Calculations with PBEsol in the unnamed plane-wave code supply the volume per atom and density of the 13 crystals that contain silicon shown below.

| crystal | structure | volume per atom (Å³) | density (g/cm³) |
|---|---|---|---|
| Si2Sn | I4/mmm | 18.86 | 5.1 |
| CdCu2SiS4 | I-42m | 18.64 | 4.4 |
| ZrHf3Si2C2 | Pm | 13.99 | 10.5 |
| ZrHfSi2O8 | I-4 | 9.72 | 6.5 |
| Y2Sc2Si3 | P-6m2 | 24.58 | 3.4 |
| Ni5SiAs | P4/mmm | 11.48 | 8.2 |
| TiCo6Si3Ge3 | P3m1 | 11.94 | 7.5 |
| TiSi2 | fluorite | 16.90 | 3.4 |
| Si2Ge2PbC5 | R3m | 12.38 | 6.3 |
| Zr2Hf4SiGeO16 | P-4m2 | 12.19 | 7.1 |
| CrMoSi4 | C2/m | 12.49 | 5.8 |
| SiGe2Sn | I2_12_12_1 | 24.72 | 4.9 |
| Mn2GaCo4Si | R-3m | 10.94 | 8.4 |

- The largest volume per atom in the table belongs to SiGe2Sn (24.72 Å³). The smallest is that of ZrHfSi2O8 (9.72 Å³).
- A tendency is apparent: the density is mostly lower in those crystals where the volume per atom is larger.
- Compare ZrHf3Si2C2 and ZrHfSi2O8: the volume per atom is larger for ZrHf3Si2C2 (13.99 Å³ against 9.72 Å³), whereas the density of ZrHf3Si2C2 is higher (10.5 g/cm³ against 6.5 g/cm³). This does not follow the tendency.
- That ZrHf3Si2C2 is denser than ZrHfSi2O8 is explained by the mean atomic mass alone. The value for ZrHf3Si2C2 is 88.4 u and that for ZrHfSi2O8 is 37.8 u, which more than compensates for the larger volume per atom of ZrHf3Si2C2.
- SiGe2Sn and TiSi2 also run counter to the general trend: with 24.72 Å³ against 16.90 Å³, SiGe2Sn has the larger volume per atom, while its density (4.9 g/cm³) is higher than that of TiSi2 (3.4 g/cm³).
- SiGe2Sn is denser than TiSi2 despite its larger volume per atom. The reason is the heavier average atom of SiGe2Sn, 73.0 u as opposed to 34.7 u.